**Films that contain selenium compared by mean nearest-neighbour distance and surface energy**

The table below lists the mean nearest-neighbour distance and surface energy of 13 films that contain selenium, calculated with PET-MAD-S 1.6+D3(BJ) in UPET.

| crystal | crystal structure | film | mean nearest-neighbour distance (Å) | surface energy (J/m²) |
|---|---|---|---|---|
| Hg2TeSe(11-20) | R3m | 9.1 Å | 2.66 | 0.281 |
| Sb2Te2Se(010) | C2/m | 4.2 Å | 2.66 | 0.254 |
| ZnHgTeSe(11-20) | R3m | 8.8 Å | 2.54 | 0.268 |
| Cd2SeS(100) | Pmn2_1 | 8.6 Å | 2.51 | 0.509 |
| ZnInAsSe(11-20) | R3m | 12.5 Å | 2.47 | 0.598 |
| ZnSe(11-20) | wurtzite | 8.1 Å | 2.39 | 0.535 |
| Zn4CdSe4S(100) | Imm2 | 8.0 Å | 2.37 | 0.569 |
| Zn3TeSeS(010) | Cm | 6.1 Å | 2.36 | 0.575 |
| Zn4TeSeS2(010) | Cm | 8.1 Å | 2.34 | 0.549 |
| Zn3Se2S(11-20) | P3m1 | 6.0 Å | 2.33 | 0.638 |
| PdPtSe2S2(001) | P2_1/c | 8.4 Å | 2.28 | 0.853 |
| BeSe(11-20) | wurtzite | 3.7 Å | 2.14 | 0.556 |
| CaSeO3(110) | Pnma | 10.3 Å | 1.82 | 0.693 |

The surface energy mostly falls as the mean nearest-neighbour distance rises. It does not hold for ZnInAsSe(11-20) and Zn4TeSeS2(010). Here the crystal with the larger mean nearest-neighbour distance, ZnInAsSe(11-20) (2.47 Å against 2.34 Å), is also the one whose surface energy is higher (0.598 J/m² against 0.549 J/m²).

Likewise, Zn3TeSeS(010) does not follow the pattern relative to BeSe(11-20). Its mean nearest-neighbour distance is larger (2.36 Å, compared with 2.14 Å for BeSe(11-20)), and yet its surface energy of 0.575 J/m² is higher than the value of 0.556 J/m² for BeSe(11-20). For the 5 crystals that contain tellurium, the mean surface energy is 0.385 J/m², while the other crystals average 0.619 J/m². PdPtSe2S2(001) has the highest surface energy in the table, at 0.853 J/m², and Sb2Te2Se(010) the lowest, at 0.254 J/m². Although the mean nearest-neighbour distance is almost the same for ZnHgTeSe(11-20) and Cd2SeS(100), at 2.54 Å and 2.51 Å, the surface energy differs clearly: 0.268 J/m² against 0.509 J/m².